Here we look at 16 crystals of space group R3m that contain sulfur. For each one, the table gives the bulk modulus, elastic constant C11 and effective hole mass, calculated with PBEsol using the unnamed plane-wave code.

| crystal | bulk modulus (GPa) | C11 (GPa) | hole mass (mₑ) |
|---|---|---|---|
| Al2CS | 97.5 | 224 | 0.48 |
| Zn3BeSeS3 | 78.9 | 138 | 0.44 |
| ZnS | 78.7 | 128 | 0.43 |
| Be4CdSe2S3 | 78.6 | 134 | 0.65 |
| MgBe3SeS3 | 77.9 | 140 | 0.54 |
| ZnAlAsS | 72.4 | 129 | 0.27 |
| Zn5Cd2S7 | 71.7 | 108 | 0.52 |
| Zn3HgSeS3 | 70.2 | 113 | 0.27 |
| Al4CdAs4S | 69.8 | 123 | 0.28 |
| Zn4CdSe2S3 | 68.5 | 106 | 0.34 |
| Zn2CdHgS4 | 67.2 | 99 | 0.29 |
| AgSbS2 | 65.4 | 81 | 0.58 |
| Zn2Cd2SeS3 | 65.2 | 99 | 0.29 |
| Mg2Zn2CdS5 | 64.8 | 96 | 0.56 |
| Cd5Se4S | 53.6 | 80 | 0.16 |
| PtSn3SeS7 | 41.9 | 74 | 0.87 |

There is a tendency here: a higher elastic constant C11 usually goes along with a higher bulk modulus. The trend is not followed by MgBe3SeS3 and ZnS. The elastic constant C11 of MgBe3SeS3 is higher (140 GPa, against 128 GPa for ZnS), while the bulk modulus of MgBe3SeS3, at 77.9 GPa, is lower than the 78.7 GPa of ZnS.